Table: band gaps of crystals that contain selenium

This table covers 6 crystals that contain selenium. It shows band gaps. These were computed with LC-ωPBE, using the unnamed plane-wave code. These calculations start from structures relaxed with r2SCAN. The mean atomic mass is not a calculated result. It follows from the formula.

```
crystal      structure  band gap (eV)  mean atomic mass (u)
Zn5Te4Se           R3m           6.05                  91.6
BeCd5Te4Se2       P3m1           5.50                 103.3
ZnCd5Te4Se2       P3m1           5.53                 108.0
Cd5HgTe4Se2       P3m1           5.08                 119.2
Hg5Te4Se           R3m           3.79                 159.2
MgCd5Te4Se2       P3m1           5.67                 104.6
```

Sort the crystals by mean atomic mass. The band gap then mostly falls along the list. So a higher mean atomic mass tends to go with a smaller band gap. The tendency does not hold for ZnCd5Te4Se2 and BeCd5Te4Se2. The mean atomic mass is 108.0 u for ZnCd5Te4Se2 and 103.3 u for BeCd5Te4Se2. The band gap is 5.53 eV for ZnCd5Te4Se2 and 5.50 eV for BeCd5Te4Se2, so larger for ZnCd5Te4Se2. The largest band gap in the table belongs to Zn5Te4Se. The smallest belongs to Hg5Te4Se.